### Crystals of space group R3m: calculated volume per atom, band gap and density

Calculations with SCAN in GPAW supplied the volume per atom, band gap and density shown here for 10 crystals of space group R3m. Values of mean atomic mass follow from the formula alone.

| crystal | volume per atom (Å³) | mean atomic mass (u) | band gap (eV) | density (g/cm³) |
|---|---|---|---|---|
| Cd2TeSe | 31.4 | 108 | 0.548 | 5.696 |
| In2AsP | 26.7 | 84 | 0.385 | 5.208 |
| Ga2SbAs | 25.6 | 84 | 0.000 | 5.446 |
| GaInAs2 | 25.5 | 84 | 0.000 | 5.454 |
| InCdPS | 25.3 | 73 | 1.099 | 4.768 |
| GaAlAs2 | 22.8 | 62 | 1.208 | 4.483 |
| Ga2AsP | 21.6 | 61 | 1.350 | 4.708 |
| KCNO | 19.3 | 20 | 4.850 | 1.742 |
| SrZrO3 | 14.2 | 45 | 4.039 | 5.314 |
| SrHfO3 | 13.9 | 63 | 4.353 | 7.499 |

Of the entries, 3 contain oxygen. Their mean band gap is 4.414 eV, against 0.656 eV for the remainder. As a rule, though not always, the entries with a larger band gap show a smaller volume per atom. For Cd2TeSe (band gap 0.548 eV, volume per atom 31.4 Å³) and GaInAs2 (band gap 0.000 eV, volume per atom 25.5 Å³), the tendency fails: the larger band gap belongs to Cd2TeSe, yet its volume per atom is larger.